Listed below are the change in volume per atom, distance to the site's neighbours and maximum gap near the Fermi level of 9 point defects in crystals that contain gallium, each of them calculated at the PBE+D3(BJ) level with GPAW.

```
crystal     crystal structure                                              defect  change in volume (%)  mean distance to neighbours (Å)  max. gap near the Fermi level (eV)
GaP               zinc blende                          Te-doped, cell of 32 atoms                   2.8                             2.67                                1.37
Ga4Se3S                    Pm                           I-doped, cell of 32 atoms                   1.6                             2.79                                0.83
GaIn3S4                  P3m1                                            6.25% Cl                   0.5                             2.71                                0.82
Ga8Se7S                  P3m1                                            4.76% As                  -0.7                             2.42                                0.52
GaInSe2                P6_3mc  6.25% Br, −1.5% biaxial strain in the (0001) plane                   0.3                             2.67                                0.51
Ga2TeSe                   R3m    14.3% Cl, −1% biaxial strain in the (0001) plane                  -0.2                             2.60                                0.47
GaSe                      R3m                          As-doped, cell of 28 atoms                  -1.2                             2.44                                0.46
GaInSeS                   R3m                          Cd-doped, cell of 28 atoms                  -1.0                             2.61                                0.43
Ga2BiSbTe6                 P1                          As-doped, cell of 30 atoms                  -2.7                             2.58                                0.24
```

Of all the crystals listed, I-doped Ga4Se3S shows the largest distance to the site's neighbours (2.79 Å), while the smallest distance to the site's neighbours belongs to Ga8Se7S with 4.76% As (2.42 Å). On the whole, crystals with a larger change in volume per atom also tend to have a larger distance to the site's neighbours, although the tendency is not without exceptions. Ga8Se7S with 4.76% As runs against this tendency: its change in volume per atom of -0.7 % is larger than that of As-doped Ga2BiSbTe6 (-2.7 %), yet its distance to the site's neighbours, 2.42 Å, is smaller than the 2.58 Å found for As-doped Ga2BiSbTe6.